Computed volume per atom and density for a set of crystals that contain boron

Using VASP 6.6.1, we computed the volume per atom and density of 12 crystals that contain boron at the r2SCAN level. The results are listed in the table. The column for the mean atomic mass contains values derived from the chemical formulae, not from the calculations.

```
crystal,structure,mean atomic mass (u),volume per atom (Å³),density (g/cm³)
Ga5BN6,R3,36.96,10.35,5.930
TiBO3,R-3c,21.33,9.38,3.777
MgGe2B2,Pnnm,38.24,15.51,4.093
K3Ta3B2O12,P-62m,43.69,13.15,5.516
Na3BSeS2,C2/c,31.84,21.57,2.450
KCu2BN2,I4/mmm,34.17,12.02,4.719
LuNi2B2C,I4/mmm,54.33,10.43,8.651
Al2B3P2N3,Cm,19.04,10.10,3.131
AlB3As4,P-43m,44.89,16.00,4.659
Lu2Co3Ru3B4,Cmmm,72.77,11.76,10.273
Al2B2SbP3,Amm2,36.28,17.66,3.413
Sc3TlB,Pm-3m,70.01,20.50,5.670
```

The highest density in the table belongs to Lu2Co3Ru3B4 (10.273 g/cm³) and the lowest density to Na3BSeS2 (2.450 g/cm³). For the majority of entries, a crystal whose density is higher than that of another also has a higher mean atomic mass. For Ga5BN6 and AlB3As4 the trend is reversed: Ga5BN6 has the higher density of the two (5.930 g/cm³ against 4.659 g/cm³), while its mean atomic mass is lower (36.96 u against 44.89 u). Although the atoms in AlB3As4 are heavier than those in Ga5BN6, each occupies more space, 16.00 Å³ compared with 10.35 Å³. Density being mean atomic mass over volume per atom, this larger volume is what makes AlB3As4 the less dense crystal.